Here we compare 10 crystals of space group P3m1 that contain tin by their maximum zone-centre phonon frequency without LO shift and Young's modulus. Every value comes from a PET-OMat-S calculation in UPET.

| crystal | max. phonon at Γ, no LO shift (cm⁻¹) | Young's modulus (GPa) |
|---|---|---|
| Si2SnPb5 | 404.8 | 27 |
| La2MgAu2Sn | 236.0 | 40 |
| Mg4SiSn3As8 | 388.5 | 41 |
| NiAgAu4Sn6 | 226.4 | 55 |
| CoCuAuSn | 242.0 | 57 |
| Ge2SnPb | 209.9 | 57 |
| Si4Ge3Sn5 | 418.6 | 77 |
| Si5Ge5Sn2 | 429.8 | 102 |
| Si5Sn | 477.6 | 117 |
| HfSi5SnC5 | 956.7 | 289 |

Where the Young's modulus is higher, the maximum zone-centre phonon frequency without LO shift tends to be higher too. Compare Ge2SnPb with Si2SnPb5. The Young's modulus is higher for Ge2SnPb, 57 GPa against 27 GPa, and still the maximum zone-centre phonon frequency without LO shift of Ge2SnPb is lower: 209.9 cm⁻¹ against 404.8 cm⁻¹. No crystal here has a Young's modulus above that of HfSi5SnC5, 289 GPa, and none falls below that of Si2SnPb5, 27 GPa.